Results for films with (11-20) faces that contain boron: mean nearest-neighbour distance and surface energy

The table below lists the mean nearest-neighbour distance and surface energy of 6 films with (11-20) faces that contain boron, calculated with PET-MAD-S 1.6 in UPET.

```
crystal,crystal structure,film,mean nearest-neighbour distance (Å),surface energy (J/m²)
ZrB2(11-20),P6/mmm,4.7 Å,2.001,3.354
MgTiB4(11-20),P6/mmm,9.0 Å,1.932,3.240
AlB2(11-20),P6/mmm,10.5 Å,1.925,2.404
YB2(11-20),P6/mmm,6.5 Å,1.936,1.959
AlBN2(11-20),R3m,8.5 Å,1.595,1.282
B2SbAs(11-20),R3m,3.5 Å,2.018,1.019
```

Of the crystals in the table, B2SbAs(11-20) had the largest mean nearest-neighbour distance (2.018 Å) and AlBN2(11-20) the smallest mean nearest-neighbour distance (1.595 Å). We found no clear connection between the mean nearest-neighbour distance and the surface energy of these crystals. MgTiB4(11-20) and YB2(11-20) had nearly the same mean nearest-neighbour distance (1.932 Å and 1.936 Å) but clearly different surface energies (3.240 J/m² and 1.959 J/m²).